We run CP2K with LDA on 10 crystals of space group R3m and report their calculated band gap and maximum zone-centre phonon frequency without LO shift in the table.

| crystal | band gap (eV) | max. phonon at Γ, no LO shift (cm⁻¹) |
|---|---|---|
| InTlS3 | 0.0 | 270 |
| BiSbSe3 | 0.0 | 195 |
| AgBiSbI | 0.0 | 155 |
| GeSnSeS | 0.2 | 213 |
| Sc2Te2Se | 0.3 | 267 |
| Cd5Se4S | 0.4 | 282 |
| MgHgS2 | 0.6 | 342 |
| MoS2 | 0.7 | 471 |
| AlInP2 | 1.2 | 426 |
| MgZnTe2 | 1.3 | 267 |

Where the band gap is larger, the maximum zone-centre phonon frequency without LO shift is usually higher too. MgZnTe2 and MgHgS2 run against this tendency: MgZnTe2 has the larger band gap of the two (1.3 eV against 0.6 eV), yet its maximum zone-centre phonon frequency without LO shift, 267 cm⁻¹, is lower than that of MgHgS2, 342 cm⁻¹.